**Calculated band gaps of crystals that contain oxygen**

Table contents: band gaps of 8 crystals that contain oxygen, from revPBE calculations performed with SIESTA. The calculations used structures relaxed at the PBEsol level. Mean atomic mass is determined by the formula and was not computed.

| crystal | structure | mean atomic mass (u) | band gap (eV) |
|---|---|---|---|
| LuYO3 | P3m1 | 62.4 | 4.321 |
| Ba2HfTiO6 | P4/mmm | 59.7 | 2.354 |
| HfTiSn2O6 | Amm2 | 56.0 | 1.978 |
| Ba2TiSnO6 | P4/mmm | 53.7 | 2.331 |
| GaInCdO4 | R3m | 51.6 | 0.816 |
| La2ScTiO6 | P4/mmm | 46.7 | 0.000 |
| BaSrTiNbO6 | P4mm | 46.2 | 0.000 |
| NbV2RuO8 | Cmmm | 35.3 | 0.000 |

Crystals with a larger band gap tend to have a higher mean atomic mass. Compared with HfTiSn2O6, Ba2TiSnO6 has a larger band gap (2.331 eV against 1.978 eV), while its mean atomic mass is lower (53.7 u against 56.0 u).